For 9 crystals of space group Pmn2_1, the table gives the bulk modulus, shear modulus and volume per atom as calculated with PBEsol. The calculations were run in VASP 6.6.1.

| crystal | bulk modulus (GPa) | shear modulus (GPa) | volume per atom (Å³) |
|---|---|---|---|
| PdPtSi2 | 184.55 | 76 | 14.719 |
| AlHO2 | 178.84 | 151 | 6.990 |
| AlCuSe2 | 67.26 | 26 | 21.511 |
| RuSbAs | 148.05 | 96 | 18.760 |
| ZnAlPd4 | 180.34 | 56 | 14.088 |
| AlInSe2 | 32.48 | 21 | 23.856 |
| Ga2AsBr | 27.77 | 9 | 27.939 |
| NiRuSiGe | 195.29 | 102 | 13.261 |
| FeSbI | 85.55 | 62 | 21.169 |

As a rule, a larger volume per atom goes with a lower bulk modulus in this table, with some exceptions. PdPtSi2 and AlHO2 go against this. The volume per atom of PdPtSi2 is larger (14.719 Å³ against 6.990 Å³), but its bulk modulus is higher than that of AlHO2 (184.55 GPa against 178.84 GPa). Ga2AsBr has the largest volume per atom in the table, 27.939 Å³, and AlHO2 the smallest, 6.990 Å³.